The densities of states near the Fermi level shown here for 8 crystals of four elements come from HISS calculations run in the unnamed code. Structures used here come from an earlier relaxation with r2SCAN. The mean atomic mass is not a calculated result but follows from the formula.

| crystal | mean atomic mass (u) | DOS within 0.2 eV of the Fermi level (states/eV per atom) |
|---|---|---|
| WMoSi2Ge2 (Amm2) | 80 | 0.1 |
| Al5Co2NiIr2 (P2/m) | 70 | 0.2 |
| Hf2Ti2C3N (R-3m) | 63 | 0.2 |
| Ba2ScHfO6 (Fm-3m) | 59 | 0.5 |
| Al4CoNiRu2 (I4/mmm) | 53 | 0.3 |
| Ba2ScSnO6 (Fm-3m) | 53 | 0.7 |
| Ba2ScZrO6 (Fm-3m) | 51 | 0.5 |
| Ba2ScTiO6 (Fm-3m) | 46 | 0.5 |

The highest density of states near the Fermi level in the table belongs to Ba2ScSnO6 (0.7 states/eV per atom), the lowest to WMoSi2Ge2 (0.1 states/eV per atom). Crystals with a higher density of states near the Fermi level mostly have a lower mean atomic mass. Against the tendency, Ba2ScSnO6 has a higher density of states near the Fermi level than Ba2ScTiO6 (0.7 states/eV per atom against 0.5 states/eV per atom) and still a mean atomic mass that is higher, 53 u against 46 u.